**Films that contain niobium: work function, density of states near the Fermi level and mean nearest-neighbour distance**

Listed are 13 films that contain niobium together with their work function, density of states near the Fermi level and mean nearest-neighbour distance. The values were calculated in the unnamed code with r2SCAN.

```
crystal        crystal structure    film  work function (eV)  DOS within 0.2 eV of the Fermi level (states/eV per atom)  mean nearest-neighbour distance (Å)
ScNb2VB4(010)               Amm2   8.3 Å               3.820                                                        0.6                                2.042
TiNbCN(11-20)                R3m   7.7 Å               3.416                                                        0.4                                2.064
TiNbC(11-20)                P3m1   6.1 Å               3.222                                                        0.8                                2.065
TaNbN(100)                P4/nmm   6.3 Å               3.566                                                        0.7                                2.110
NbPS(001)                   Immm  18.0 Å               5.305                                                        0.4                                2.467
TiNbSiGe(010)                 Cm   7.2 Å               4.202                                                        0.6                                2.582
Nb8Ru(101)                I4/mmm   9.2 Å               3.656                                                        1.0                                2.654
NbW2Mo3(100)                C2/m  14.2 Å               4.083                                                        0.6                                2.679
Nb2Mo3(010)                 C2/m  13.5 Å               4.473                                                        0.7                                2.702
MgNbPt2(110)              P4/mmm   4.0 Å               4.325                                                        0.7                                2.705
NbMo(010)                   Cmmm   9.1 Å               4.519                                                        0.9                                2.712
Ti5Nb(010)                    Cm   7.1 Å               3.307                                                        1.1                                2.729
TaNb(010)                   Cmmm  18.5 Å               4.701                                                        1.3                                2.816
```

A tendency can be seen for the mean nearest-neighbour distance to be larger in those crystals whose density of states near the Fermi level is higher. One departure from this pattern concerns TiNbC(11-20) and NbW2Mo3(100). The density of states near the Fermi level of TiNbC(11-20) is higher (0.8 states/eV per atom against 0.6 states/eV per atom), while its mean nearest-neighbour distance is smaller (2.065 Å against 2.679 Å). The largest mean nearest-neighbour distance in the table belongs to TaNb(010) (2.816 Å), the smallest to ScNb2VB4(010) (2.042 Å).